**Crystals of space group P4/mmm: density, volume per atom and density of states near the Fermi level**

Each row is one of 11 crystals of space group P4/mmm, and the columns give its density, volume per atom and density of states near the Fermi level as calculated with revPBE using VASP.

| crystal | density (g/cm³) | volume per atom (Å³) | DOS within 0.2 eV of the Fermi level (states/eV per atom) |
|---|---|---|---|
| ZrNbN2 | 7.61 | 11.566 | 0.45 |
| GaAuMo2 | 11.81 | 16.116 | 0.65 |
| GaFe2Au | 10.89 | 14.420 | 0.76 |
| GaAuRe2 | 17.18 | 15.444 | 0.81 |
| TaCo2Ir | 15.32 | 13.307 | 0.84 |
| NbIr | 14.49 | 16.337 | 0.85 |
| NbRh | 10.05 | 16.171 | 0.86 |
| TaCo2Rh | 12.68 | 13.155 | 0.89 |
| VIr | 14.34 | 14.076 | 1.13 |
| NbRu | 9.91 | 16.249 | 1.24 |
| GaAuRu2 | 12.85 | 15.149 | 1.31 |

There is no clear tendency between volume per atom and density of states near the Fermi level among these crystals. With 16.171 Å³ and 16.249 Å³, NbRh and NbRu are close in volume per atom, yet their density of states near the Fermi level is quite different, 0.86 states/eV per atom and 1.24 states/eV per atom. NbIr has the largest volume per atom, 16.337 Å³, and ZrNbN2 the smallest, 11.566 Å³.